## Computed values of band gaps for crystals that contain oxygen

For 9 crystals that contain oxygen, the band gaps were calculated with PBE using CP2K. The results are collected in the following table. The crystal structures were relaxed beforehand with PBEsol. Unlike the other columns, the mean atomic mass is not obtained from the calculations but from the composition.

```
crystal	structure	band gap (eV)	mean atomic mass (u)
Re3O4	R-3m	0.0	88.9
Zr3Hf3O2	P321	0.0	105.1
InHO2	Pa-3	1.8	37.0
Hf3SnO8	Cmmm	2.2	65.2
BaTiSnPbO6	I-4	2.9	60.7
Zn2Al3GaO8	R-3m	3.6	29.2
ZrHfO4	Pmmn	4.3	55.6
LaOF	R-3m	4.4	58.0
MgAl2O4	spinel	5.3	20.3
```

The mean atomic mass and the band gap tend to move in opposite directions: where the mean atomic mass is higher, the band gap is mostly smaller. Comparing BaTiSnPbO6 with InHO2 gives a counterexample. The mean atomic mass is higher for BaTiSnPbO6 (60.7 u against 37.0 u), while the band gap is larger (2.9 eV against 1.8 eV).